# Crystals that contain oxygen: density and volume per atom

We calculated the density and volume per atom of 8 crystals that contain oxygen. The method was MACE-MPA-0, and the program was MACE. The column for mean atomic mass needs no calculation. The formula of each crystal determines it.

| crystal | structure | mean atomic mass (u) | density (g/cm³) | volume per atom (Å³) |
|---|---|---|---|---|
| MnAu4O4 | I-42m | 100.76 | 10.8 | 15.52 |
| HfO2 | Pbcn | 70.16 | 9.4 | 12.44 |
| La3ScO6 | P3m1 | 55.77 | 6.1 | 15.28 |
| La2ZnSiO6 | P4/mmm | 46.73 | 6.7 | 11.54 |
| TaNbGa2O8 | I-42d | 45.11 | 5.9 | 12.62 |
| TiTaNbVO8 | Pm | 41.72 | 5.9 | 11.73 |
| Sr4MgTi3O10 | Cm | 37.69 | 4.4 | 14.38 |
| Mg4Zn3O7 | Cm | 28.95 | 4.9 | 9.87 |

The density of MnAu4O4 is the highest in this set, at 10.8 g/cm³. At the other end, Sr4MgTi3O10 has a density of 4.4 g/cm³. There is a tendency for density and mean atomic mass to move in the same direction. Crystals with a higher density mostly show a higher mean atomic mass. La2ZnSiO6 and La3ScO6 run against this trend. La2ZnSiO6 has the higher density (6.7 g/cm³ against 6.1 g/cm³). Yet its mean atomic mass is lower, at 46.73 u against 55.77 u. Despite heavier atoms, La3ScO6 is less dense than La2ZnSiO6. The larger volume per atom of La3ScO6 is the cause. It amounts to 15.28 Å³, against 11.54 Å³ for La2ZnSiO6, and density is mean atomic mass over volume per atom.